Computed volume per atom and density of crystals that contain fluorine

Here we have 8 crystals that contain fluorine, and the table gives their volume per atom and density as we calculate them with revPBE in VASP 6.6.1. The mean atomic mass in the table doesn't come from the calculations. We get it straight from the formula.

| crystal | volume per atom (Å³) | density (g/cm³) | mean atomic mass (u) |
|---|---|---|---|
| GaF (zinc blende) | 23.99 | 3.07 | 44.4 |
| CsCaF3 (cubic perovskite) | 20.28 | 3.77 | 46.0 |
| PbF2 (fluorite) | 18.60 | 7.30 | 81.7 |
| TaF3 (ReO3 type) | 17.90 | 5.52 | 59.5 |
| ScF3 (ReO3 type) | 17.27 | 2.45 | 25.5 |
| KFeF3 (cubic perovskite) | 15.06 | 3.35 | 30.4 |
| CdF2 (fluorite) | 14.29 | 5.83 | 50.1 |
| MnF2 (rutile) | 14.12 | 3.64 | 31.0 |

When the density goes up, the mean atomic mass mostly goes up with it. Take KFeF3 and GaF. The density of KFeF3 is higher, 3.35 g/cm³ against 3.07 g/cm³, but its mean atomic mass, 30.4 u, is lower than that of GaF, 44.4 u. Compare GaF with KFeF3. The atoms of GaF are heavier, but each one also gets more space: 23.99 Å³ against 15.06 Å³. Since density is the mean atomic mass divided by the volume per atom, that extra space is what makes GaF the less dense one. Of all these crystals, ScF3 shows the lowest density at 2.45 g/cm³, while PbF2 reaches 7.30 g/cm³, the highest density here.